The table lists longitudinal speed of sound and volume per atom for 8 crystals of four elements. All values were calculated with PBE in VASP 6.6.1.

| crystal | longitudinal speed of sound (km/s) | volume per atom (Å³) |
|---|---|---|
| Ba3SrCl4F4 (I4mm) | 3.926 | 23.098 |
| Ba2Li2AsP (Pmm2) | 4.056 | 26.607 |
| MgCd3SeS3 (P3m1) | 4.176 | 26.270 |
| Li4Zn4As3P (P-43m) | 5.093 | 17.253 |
| Al3SbAsP (Cm) | 5.742 | 24.695 |
| ZrHfGe2O8 (C222) | 6.435 | 12.723 |
| SiGe3N4O2 (P1) | 6.454 | 13.688 |
| ScAl2GaN4 (Pm) | 8.411 | 11.880 |

Ba2Li2AsP has the largest volume per atom in the table, at 26.607 Å³. ScAl2GaN4 has the smallest, at 11.880 Å³. A larger volume per atom mostly goes with a lower longitudinal speed of sound here. Compare MgCd3SeS3 (volume per atom 26.270 Å³, longitudinal speed of sound 4.176 km/s) with Ba3SrCl4F4 (volume per atom 23.098 Å³, longitudinal speed of sound 3.926 km/s). MgCd3SeS3 has the larger volume per atom, yet the higher longitudinal speed of sound. Averaged over the 3 crystals that contain phosphorus, the volume per atom is 22.852 Å³. Over the remaining crystals it is 17.532 Å³.

It is not shown by calculations of this kind that all these crystals can be made. Some have only been described on paper.